## Computed values for crystals that contain nitrogen: volume per atom and density

The following table gives calculated values for 16 crystals that contain nitrogen: the volume per atom and density, obtained with PBE in VASP. Unlike the other columns, the mean atomic mass comes from the formula alone and was not calculated.

```
crystal	volume per atom (Å³)	density (g/cm³)	mean atomic mass (u)
HfSi5N8 (R-3m)	9.3	5.47	30.8
VCrW2N4 (Pmm2)	9.4	11.63	65.8
CrMo3N4 (P2/m)	9.6	8.53	49.5
Hf2Ti2VN5 (R3m)	10.3	9.26	57.4
AlInB2N4 (Pm)	10.5	4.35	27.4
YAlB2N4 (Pm)	10.6	3.79	24.2
Nb3MoN4 (Pm-3m)	10.6	8.40	53.8
Al2GaInN4 (P4mm)	10.7	5.74	36.8
GaAl3N4 (P3m1)	10.9	3.93	25.8
ZrTiN2 (P4/mmm)	11.0	6.29	41.8
Al5Ga3N8 (P-4)	11.1	4.28	28.5
ZrHfMo2N4 (P-6m2)	11.1	9.65	64.7
Al3Ga5N8 (P3m1)	11.3	4.96	33.9
Hf3NbN4 (C2/c)	11.5	12.39	85.6
ScGa2InN4 (Pm)	13.5	5.48	44.4
AlGa2InAs2N2 (P3m1)	18.4	5.18	57.4
```

With 12.39 g/cm³, the density of Hf3NbN4 is the highest in the table. The density of YAlB2N4, 3.79 g/cm³, is the lowest. As a tendency, a higher mean atomic mass goes with a higher density. A few crystals may depart from it. The trend does not hold for AlGa2InAs2N2 and ZrTiN2. Although AlGa2InAs2N2 has the higher mean atomic mass, 57.4 u compared with 41.8 u, its density of 5.18 g/cm³ is lower than that of ZrTiN2, 6.29 g/cm³. For AlGa2InAs2N2 the lower density follows from the space its atoms occupy. Each atom has 18.4 Å³, while in ZrTiN2 each has 11.0 Å³, and this outweighs the heavier atoms of AlGa2InAs2N2. If we take only the 7 crystals that contain aluminium, the mean density is 4.60 g/cm³. The crystals outside this group give a mean of 8.57 g/cm³.